Results for aluminium vacancies: maximum gap near the Fermi level and maximum atomic spin moment

The following table contains calculated values of the maximum gap near the Fermi level and maximum atomic spin moment for 7 aluminium vacancies. The calculations were performed in VASP 6.6.1 with LAK. All crystal structures had been relaxed with PBEsol before the present calculations were made.

| crystal | crystal structure | defect | max. gap near the Fermi level (eV) | max. spin moment of an atom (μB) |
|---|---|---|---|---|
| ScAl3O6 | R3 | Al vacancy (site 3 of 3), cell of 39 atoms | 5.14 | 0.45 |
| Al5InN6 | P2/m | Al vacancy (site 3 of 3), cell of 23 atoms | 3.42 | 0.41 |
| Al2O3 | R-3c | Al vacancy, cell of 39 atoms | 6.68 | 0.44 |
| Na3AlP2 | Ibam | Al vacancy, cell of 23 atoms | 1.61 | 0.30 |
| AlGa2InO6 | R3 | Al vacancy, cell of 39 atoms | 3.29 | 0.34 |
| AlAs | zinc blende | Al vacancy, cell of 31 atoms | 1.32 | 0.29 |
| ScAlO3 | R3c | Al vacancy, cell of 39 atoms | 4.88 | 0.44 |

The maximum atomic spin moment ranges from 0.29 μB for the Al vacancy in AlAs to 0.45 μB for the Al vacancy in ScAl3O6. In general, crystals with a larger maximum atomic spin moment also have a larger maximum gap near the Fermi level, although the relation is not strict. This does not hold for the Al vacancy in ScAl3O6 and the Al vacancy in Al2O3. The maximum atomic spin moment is 0.45 μB for the Al vacancy in ScAl3O6 and 0.44 μB for the Al vacancy in Al2O3, whereas the maximum gap near the Fermi level is 5.14 eV for the Al vacancy in ScAl3O6 and 6.68 eV for the Al vacancy in Al2O3, so that the maximum gap near the Fermi level of the Al vacancy in ScAl3O6 is smaller. Averaged over the 4 crystals that contain oxygen, the maximum atomic spin moment is 0.42 μB. For the others, the average is 0.33 μB.